Table 1 lists the defect formation energy and gap between filled and empty levels of 12 point defects in crystals that contain rubidium. I calculated all values with PBE in GPAW.

| crystal | crystal structure | defect | defect formation energy (eV) | gap between filled and empty levels (eV) |
|---|---|---|---|---|
| RbNbO3 | P4mm | Rb vacancy, cell of 29 atoms | 3.567 | 0.0 |
| RbFeTe2 | C2/c | Rb vacancy, cell of 31 atoms | 2.260 | 0.0 |
| Cs2Rb2BrCl3 | Pmm2 | Cl vacancy (next to 2 Br, 4 Cl, 4 Cs and 4 Rb), +0.8% biaxial strain in the (100) plane, cell of 31 atoms | 4.391 | 0.1 |
| RbTl5BrCl5 | Pmmm | Cl vacancy (site 1 of 3), cell of 23 atoms | 3.210 | 0.0 |
| Rb3AuO2 | R-3c | Rb-on-Au antisite, cell of 24 atoms | 1.284 | 1.6 |
| RbLiCu2Te2 | P-3m1 | Cu-on-Li antisite, cell of 24 atoms | 1.603 | 0.3 |
| RbI | rock salt | I vacancy, cell of 31 atoms | 3.658 | 0.0 |
| RbNiCl3 | P6_3/mmc | Rb vacancy, cell of 29 atoms | 4.057 | 0.0 |
| RbLuS2 | R-3m | S interstitial, cell of 29 atoms | 1.508 | 2.4 |
| CsRbI2 | R-3m | Rb vacancy, cell of 27 atoms | 4.198 | 0.0 |
| RbKSn2O3 | R-3m | K vacancy, cell of 27 atoms | 2.320 | 0.0 |
| RbBiF6 | R-3 | F vacancy, +2% biaxial strain in the (0001) plane, cell of 23 atoms | 2.220 | 0.4 |

The gap between filled and empty levels and the defect formation energy broadly run against each other in this table. A larger gap between filled and empty levels usually comes with a lower defect formation energy. I find a departure from this tendency in the Cl vacancy in Cs2Rb2BrCl3 and the Rb vacancy in RbNbO3. The gap between filled and empty levels is 0.1 eV for the Cl vacancy in Cs2Rb2BrCl3 and 0.0 eV for the Rb vacancy in RbNbO3, so it is larger for the Cl vacancy in Cs2Rb2BrCl3, yet the defect formation energy of the Cl vacancy in Cs2Rb2BrCl3, 4.391 eV, is higher than the 3.567 eV of the Rb vacancy in RbNbO3.

The defect formation energy ranges from 1.284 eV for the Rb-on-Au antisite in Rb3AuO2 to 4.391 eV for the Cl vacancy in Cs2Rb2BrCl3. Averaged over the 3 crystals that contain chlorine, the defect formation energy is 3.886 eV. For the other crystals the mean is 2.513 eV. All defects are neutral, and their energies refer to atoms exchanged with the pure elements.